### Calculated values of density, mean nearest-neighbour distance and density of states near the Fermi level for crystals of space group P4/mmm

The table reports density, mean nearest-neighbour distance and density of states near the Fermi level for 8 crystals of space group P4/mmm. These values were not measured but calculated, with PBE in Quantum ESPRESSO 7.5. No calculation is required for the mean atomic mass, which is determined by the formula.

<table>
<tr><th>crystal</th><th>density (g/cm³)</th><th>mean nearest-neighbour distance (Å)</th><th>mean atomic mass (u)</th><th>DOS within 0.2 eV of the Fermi level (states/eV per atom)</th></tr>
<tr><td>PbBi</td><td>10.722</td><td>3.54</td><td>208</td><td>0.5</td></tr>
<tr><td>CdSnSeS</td><td>5.880</td><td>2.85</td><td>86</td><td>0.2</td></tr>
<tr><td>NaP</td><td>2.525</td><td>2.83</td><td>27</td><td>0.3</td></tr>
<tr><td>CoIrSi2</td><td>10.570</td><td>2.46</td><td>77</td><td>0.8</td></tr>
<tr><td>BaCaCd2O4</td><td>5.824</td><td>2.34</td><td>58</td><td>0.1</td></tr>
<tr><td>Ba2TaBiO6</td><td>7.746</td><td>2.27</td><td>76</td><td>0.1</td></tr>
<tr><td>Sr2TaBiO6</td><td>7.020</td><td>2.24</td><td>66</td><td>0.1</td></tr>
<tr><td>Ca2TaBiO6</td><td>6.164</td><td>2.23</td><td>57</td><td>0.1</td></tr>
</table>

Crystals with a higher density of states near the Fermi level tend to have a larger mean nearest-neighbour distance as well. An exception to this tendency is provided by CoIrSi2 and CdSnSeS: CoIrSi2 has the higher density of states near the Fermi level of the two (0.8 states/eV per atom against 0.2 states/eV per atom), yet its mean nearest-neighbour distance (2.46 Å) is smaller than that of CdSnSeS (2.85 Å). The 4 crystals that contain oxygen have a mean density of states near the Fermi level of 0.1 states/eV per atom, compared with 0.5 states/eV per atom for the remaining crystals.